**Point defects in crystals that contain iron: computed maximum atomic spin moment, density of states near the Fermi level and substitution energy**

The table below lists the maximum atomic spin moment, density of states near the Fermi level and substitution energy of 7 point defects in crystals that contain iron, calculated with PBEsol in SIESTA.

```
crystal	crystal structure	defect	max. spin moment of an atom (μB)	DOS within 0.4 eV of the Fermi level (states/eV per atom)	substitution energy (eV)
LiFeAs	P4/nmm	In-doped, cell of 24 atoms	0.01	0.603	1.5
FeAg3C6N6	P-31m	B-doped, cell of 32 atoms	0.59	0.273	0.7
CaTaFe4	F-43m	Hf-doped, cell of 24 atoms	1.68	0.765	-0.6
HfFe2	cubic Laves	Ta-doped, cell of 24 atoms	1.77	0.848	0.5
Ga2FeS4	–	Cu-doped, sheet, cell of 28 atoms	2.99	0.486	0.2
FeCu2GeS4	I-42m	Ga-doped, cell of 32 atoms	3.23	0.366	-0.9
In2FeS4	spinel	Br-doped, cell of 28 atoms	3.24	0.413	-0.1
```

The highest substitution energy in the table is found for In-doped LiFeAs (1.5 eV), and the lowest substitution energy for Ga-doped FeCu2GeS4 (−0.9 eV). A higher substitution energy mostly goes together with a smaller maximum atomic spin moment in this table. Exceptions exist, such as Cu-doped Ga2FeS4 compared with Hf-doped CaTaFe4. The substitution energy of Cu-doped Ga2FeS4 (0.2 eV) is higher than that of Hf-doped CaTaFe4 (−0.6 eV), but its maximum atomic spin moment (2.99 μB) is larger than 1.68 μB. When only the 3 crystals that contain sulfur are considered, the mean substitution energy is −0.3 eV. The rest average 0.5 eV. The defects are neutral, and their energies refer to atoms exchanged with the pure elements.